We run mBJ calculations in VASP on 10 crystals that contain zinc and collect their effective electron masses in the table below. The geometry comes from another method: we relax each crystal structure with PBEsol before computing anything else. The formula alone fixes the mean atomic mass, so that column needs no calculation.

| crystal | structure | electron mass (mₑ) | mean atomic mass (u) |
|---|---|---|---|
| Zn3Te2Se | I-4m2 | 0.18 | 88.4 |
| Zn2CdSeS2 | P3m1 | 0.23 | 64.4 |
| Zn2SeS | P3m1 | 0.24 | 60.4 |
| ZnGa6SiN8 | P-42m | 0.25 | 39.0 |
| ZnSiN2 | P3m1 | 0.30 | 30.4 |
| MgZn3CdO5 | Cm | 0.36 | 41.3 |
| Mg2ZnO3 | I4/mmm | 0.39 | 27.0 |
| MgZn2O3 | P3m1 | 0.42 | 33.8 |
| Mg3ZnSi2O8 | R-3m | 0.42 | 23.0 |
| ZnSi2SnO7 | C2 | 0.49 | 32.0 |

ZnSi2SnO7 has the largest effective electron mass in the table, 0.49 mₑ, and Zn3Te2Se has the smallest, 0.18 mₑ. Mean atomic mass and effective electron mass tend to pull in opposite directions here: a higher mean atomic mass usually comes with a smaller effective electron mass. MgZn2O3 breaks this: its mean atomic mass is 33.8 u against 30.4 u for ZnSiN2, so it has the higher mean atomic mass, yet its effective electron mass of 0.42 mₑ is larger than the 0.30 mₑ of ZnSiN2. ZnSi2SnO7 and Mg2ZnO3 break the pattern too: ZnSi2SnO7 has the higher mean atomic mass (32.0 u against 27.0 u), yet its effective electron mass is larger, 0.49 mₑ against 0.39 mₑ. The 5 crystals that contain oxygen have a mean effective electron mass of 0.42 mₑ, and the others have one of 0.24 mₑ.

These calculations do not tell us whether all of these crystals can be made, and some of them exist only on paper.